# Crystals of space group R-3m: calculated Fermi velocity, maximum atomic spin moment and density of states near the Fermi level

Using LDA as implemented in CP2K, we computed the Fermi velocity, maximum atomic spin moment and density of states near the Fermi level of 8 crystals of space group R-3m. The table below summarizes these values. The calculations start from structures that had already been relaxed with PBEsol.

| crystal | mean Fermi velocity (×10⁵ m/s) | max. spin moment of an atom (μB) | DOS within 0.2 eV of the Fermi level (states/eV per atom) |
|---|---|---|---|
| ZnCrTe2 | 4.4 | 3.65 | 0.45 |
| VAgTe2 | 1.7 | 2.46 | 0.91 |
| AlCo | 3.3 | 0.74 | 0.92 |
| FeNi3 | 2.8 | 2.59 | 1.17 |
| NaNiO2 | 1.4 | 0.70 | 0.56 |
| NaVO2 | 0.9 | 1.98 | 0.78 |
| FeCo | 3.0 | 2.53 | 1.08 |
| FeCuSe2 | 3.9 | 2.82 | 0.65 |

In general, the maximum atomic spin moment is larger where the Fermi velocity is higher, although the trend is not strict. The trend does not hold for AlCo and VAgTe2. Although the Fermi velocity of AlCo, 3.3 ×10⁵ m/s, is higher than that of VAgTe2, 1.7 ×10⁵ m/s, its maximum atomic spin moment is smaller, at 0.74 μB against 2.46 μB. Of all the entries, ZnCrTe2 reaches the highest Fermi velocity, 4.4 ×10⁵ m/s, whereas NaVO2 shows the lowest, 0.9 ×10⁵ m/s.